Using SIESTA 5.4.2 with PBE+D3(BJ), we computed the Poisson's ratio and shear modulus for a set of 12 crystals that contain zinc, listed in the table that follows.

| crystal | Poisson's ratio | shear modulus (GPa) |
|---|---|---|
| ZnGeN2 (R-3m) | 0.2811 | 104.8 |
| ZnCdHgSe3 (P3m1) | 0.3796 | 13.8 |
| ZnSe (wurtzite) | 0.3242 | 25.1 |
| MgZn3Te2S2 (P3m1) | 0.3393 | 19.5 |
| Zn3CdO4 (P-43m) | 0.4085 | 30.1 |
| ZnCdTe2 (P3m1) | 0.3510 | 15.6 |
| ZnCdHgS3 (P3m1) | 0.3675 | 18.1 |
| ZnSe (P6_222) | 0.2925 | 40.2 |
| MgZn3Se4 (Pmm2) | 0.3269 | 21.4 |
| ZnCdSe2 (P3m1) | 0.3662 | 17.0 |
| ZnSiN2 (R-3m) | 0.2570 | 149.0 |
| CdZnS2 (P3m1) | 0.3491 | 23.2 |

- The highest Poisson's ratio belongs to Zn3CdO4 and the lowest Poisson's ratio to ZnSiN2, with 0.4085 and 0.2570 respectively.
- On the whole, the Poisson's ratio and the shear modulus run against each other: where the Poisson's ratio is higher, the shear modulus tends to be lower.
- Compare Zn3CdO4 with MgZn3Te2S2: the Poisson's ratio is higher for Zn3CdO4 (0.4085 against 0.3393), while the shear modulus is higher (30.1 GPa against 19.5 GPa).
- Averaged over the 6 crystals that contain cadmium, the Poisson's ratio is 0.3703. For the others it is 0.3035.